Table of calculated density and volume per atom: crystals of three elements

The values in this table come from PET-OMat-S calculations in UPET and cover the density and volume per atom of 19 crystals of three elements. The calculations do not produce the mean atomic mass. It comes directly from the chemical formula.

```
crystal   structure  density (g/cm³)  volume per atom (Å³)  mean atomic mass (u)
Pb6Te5O        C2/m            7.796                33.677                 158.1
K2BaSi4        Ima2            2.501                31.097                  46.8
KBiS2          R-3m            4.655                27.842                  78.0
LaIn5Rh      P4/mmm            7.824                24.739                 116.6
CuBiS2         Amm2            6.802                20.547                  84.2
TiGeSb       P4/nmm            7.014                19.117                  80.8
NiCuSn2       P-3m1            8.180                18.254                  89.9
Ga3P2N           Cc            4.556                17.320                  47.5
HfRhGe        P-62m           11.807                16.596                 118.0
PdPt2Si      P2_1/m           13.234                16.459                 131.2
Si3GeO8         P-4            2.516                15.670                  23.7
Na4IrO4        I4/m            4.605                13.950                  38.7
NaNbO3         P4mm            4.129                13.181                  32.8
CoNi3Si8       Pmmm            4.855                13.102                  38.3
TiTaC2        P-6m2            8.251                12.721                  63.2
CuRhO2     I4_1/amd            7.612                10.823                  49.6
TiNbC2        Fd-3m            6.322                10.822                  41.2
CaMgH4       P2_1/m            1.769                10.703                  11.4
SmH3O3       P6_3/m            5.062                 9.436                  28.8
```

Where the mean atomic mass is higher, the volume per atom is mostly larger too. The tendency does not hold between PdPt2Si and K2BaSi4: the mean atomic mass is 131.2 u for PdPt2Si and 46.8 u for K2BaSi4, but the volume per atom is 16.459 Å³ for PdPt2Si and 31.097 Å³ for K2BaSi4, so PdPt2Si has the smaller volume per atom. SmH3O3 marks the lower end of the volume per atom values with 9.436 Å³, and Pb6Te5O the upper end with 33.677 Å³.